Table of change in volume per atom and distance to the site's neighbours for point defects in crystals that contain germanium

Listed here are 19 point defects in crystals that contain germanium with their change in volume per atom and distance to the site's neighbours, calculated at the PBE level using VASP.

\begin{tabular}{lrrrr}
\hline
crystal & crystal structure & defect & change in volume (\%) & mean distance to neighbours (Å) \\
\hline
Hf5Ge3 & P6\_3/mcm & 16.7\% Al & 0.801 & 2.9410 \\
Ta5Ge3 & I4/mcm & 16.7\% As & -0.148 & 2.8136 \\
SiGe2Sn & R3m & 25\% Bi & 2.377 & 2.7651 \\
SiGe4Sn3 & P-43m & Sb-doped, cell of 32 atoms & 0.968 & 2.7170 \\
NiPtGe & Pmmn & 25\% Cu & 1.295 & 2.7110 \\
CoGe & P2\_13 & 12.5\% Cu & 1.982 & 2.6701 \\
Si2Ge & Cm & 12.5\% Mg & 4.829 & 2.6509 \\
PdGe & Pnma & 6.25\% Si & -0.557 & 2.6364 \\
Ni3Pd3Si2Ge & P-6 & As-doped, cell of 27 atoms & 1.038 & 2.5426 \\
Ge & P6\_3/mmc & 12.5\% Ga, −3\% biaxial strain in the (0001) plane & 1.113 & 2.4752 \\
Si3Ge7 & R3m & Ga-doped, cell of 30 atoms & 0.530 & 2.4526 \\
Si2Ge3Sn & P3m1 & V-doped, cell of 24 atoms & -2.771 & 2.4519 \\
Si4Ge7Sn & Cm & 25\% P & 0.169 & 2.4293 \\
Si6GeC5 & P31m & 5.56\% Bi & 4.034 & 2.3256 \\
Hf2SiGeO8 & I-4 & Nb-doped, cell of 24 atoms & -0.771 & 2.1850 \\
GeSnO4 & Cmmm & H-doped, cell of 24 atoms & 2.619 & 2.0733 \\
GeSn3O8 & Pmmm & Sb-doped, cell of 24 atoms & 1.695 & 2.0202 \\
Ge2SnN4 & Cc & Al-doped, cell of 28 atoms & 0.196 & 1.9214 \\
SiGeO4 & C2 & 12.5\% N & 0.247 & 1.7087 \\
\hline
\end{tabular}

I find no clear connection between the distance to the site's neighbours and the change in volume per atom of these crystals. Si2Ge with 12.5% Mg has the largest change in volume per atom in the table, at 4.829 %, while V-doped Si2Ge3Sn has the smallest, at -2.771 %. The distance to the site's neighbours does not separate Ge with 12.5% Ga and V-doped Si2Ge3Sn (2.4752 Å against 2.4519 Å), but the change in volume per atom does, at 1.113 % and -2.771 %.